This table gives 11 crystals that contain hafnium with their density, formation energy and mean nearest-neighbour distance, calculated in VASP with LDA. The mean atomic mass is fixed by the formula and is not a result of the runs.

| crystal | density (g/cm³) | formation energy (eV/atom) | mean nearest-neighbour distance (Å) | mean atomic mass (u) |
|---|---|---|---|---|
| Hf2CoPtSi4 (Pm) | 10.0 | -0.56 | 2.44 | 90 |
| Zr2HfS6 (Immm) | 5.3 | -1.44 | 2.64 | 61 |
| HfTiTaN3 (P3m1) | 12.2 | -1.90 | 2.15 | 75 |
| Zr2HfTiO8 (Immm) | 6.3 | -3.72 | 2.00 | 45 |
| Zr3HfN4 (P-6m2) | 9.2 | -2.15 | 2.25 | 64 |
| HfO2 (P4_2/nmc) | 11.1 | -3.98 | 2.05 | 70 |
| Hf2TiNbO8 (Pmmm) | 7.5 | -3.52 | 2.00 | 52 |
| HfNbC2 (Fd-3m) | 10.7 | -0.82 | 2.25 | 74 |
| HfNiSi2Ge2 (F222) | 8.1 | -0.14 | 2.64 | 73 |
| HfTi3Si4 (P2_1/m) | 6.1 | -0.85 | 2.47 | 54 |
| HfVO4 (P-4m2) | 8.4 | -3.18 | 1.97 | 49 |

Crystals with a higher formation energy mostly have a larger mean nearest-neighbour distance, with some exceptions. HfVO4 and HfO2 go against this: HfVO4 has the higher formation energy (-3.18 eV/atom against -3.98 eV/atom) but the smaller mean nearest-neighbour distance (1.97 Å against 2.05 Å). LDA usually gives volumes slightly smaller than measured, and so densities slightly too high.